Here are 7 crystals of space group Immm that contain gallium, each with its lattice parameter b and density of states near the Fermi level. None of these numbers is measured. They come from PBE calculations that I ran in GPAW 26.7.0.

\begin{tabular}{lrr}
\hline
crystal & b (Å) & DOS within 0.2 eV of the Fermi level (states/eV per atom) \\
\hline
Zn3Ga & 4.98 & 0.29 \\
Ga4Mo & 6.00 & 0.32 \\
GaIn2S3 & 5.70 & 0.32 \\
Ga4W & 5.94 & 0.35 \\
Al2Ga & 4.12 & 0.40 \\
GaSb & 5.26 & 0.40 \\
CrGa4 & 5.86 & 0.55 \\
\hline
\end{tabular}

I looked for a link between the density of states near the Fermi level and the lattice parameter b in these crystals and did not find a clear one.